### Crystals that contain iron: elastic constant C12, volume per atom and shear modulus

In this section I turn to 9 crystals that contain iron. Their elastic constant C12, volume per atom and shear modulus, as listed below, come from calculations with MACE-MPA-0 that I carried out in MACE 0.3.16.

```
crystal                C12 (GPa)  volume per atom (Å³)  shear modulus (GPa)
NaLiFe2As2 (P4mm)           45.0                  15.8                   34
Fe2CoPt (P-6m2)            159.5                  13.1                   47
Mn3GaFe3Ge (P4mm)           82.0                  12.4                   53
Fe3Co2Cu7 (P-4m2)          115.7                  11.9                   60
Fe2NiPd (P4/mmm)           136.8                  12.7                   70
Ti2MnAl2FeNi2 (P-4m2)       68.9                  12.4                   79
FeNi6Sn (P4/mmm)           144.4                  12.0                   87
CrFeNi3Pt3 (P-4m2)         173.3                  13.3                   92
AlFe2W (Heusler)           193.6                  12.4                  105
```

- By and large, shear modulus and elastic constant C12 move in the same direction in this table.
- Consider Ti2MnAl2FeNi2 and Fe2CoPt. The shear modulus is 79 GPa for Ti2MnAl2FeNi2 and 47 GPa for Fe2CoPt, so Ti2MnAl2FeNi2 has the higher shear modulus. Its elastic constant C12, however, is lower: 68.9 GPa, as against 159.5 GPa.
- The highest elastic constant C12 in the table belongs to AlFe2W and the lowest to NaLiFe2As2.